For each of 9 crystals of space group Amm2, the file records the density, shear modulus, band gap and formation energy as calculated with r2SCAN using the unnamed plane-wave code.

```
crystal     density (g/cm³)  shear modulus (GPa)  band gap (eV)  formation energy (eV/atom)
Ta5Nb3N8             12.662               226.96            0.0                      -1.273
Ta5V3N8              12.276               226.31            0.0                      -1.246
V3Rh5                10.324               113.32            0.0                      -0.396
ScVPb2O6              7.338                36.69            2.3                      -2.393
Zr5HfAl2N2            6.855                98.37            0.0                      -1.095
ZrTi3N2               5.497               117.42            0.0                      -1.408
Sr2ZrTiO6             5.119                71.97            3.2                      -3.487
Mg2ZnCdO4             4.487                29.31            2.0                      -2.077
MgTaVO6               4.167                21.44            2.3                      -2.735
```

Sorting the table by density shows that the shear modulus is mostly higher where the density is higher, though not in every case. One counter-example is ScVPb2O6, whose density of 7.338 g/cm³ is higher than the 5.497 g/cm³ of ZrTi3N2. Even so, its shear modulus is lower, at 36.69 GPa compared with 117.42 GPa. Ta5Nb3N8 has the highest shear modulus of all entries, at 226.96 GPa. At the other end is MgTaVO6, with 21.44 GPa.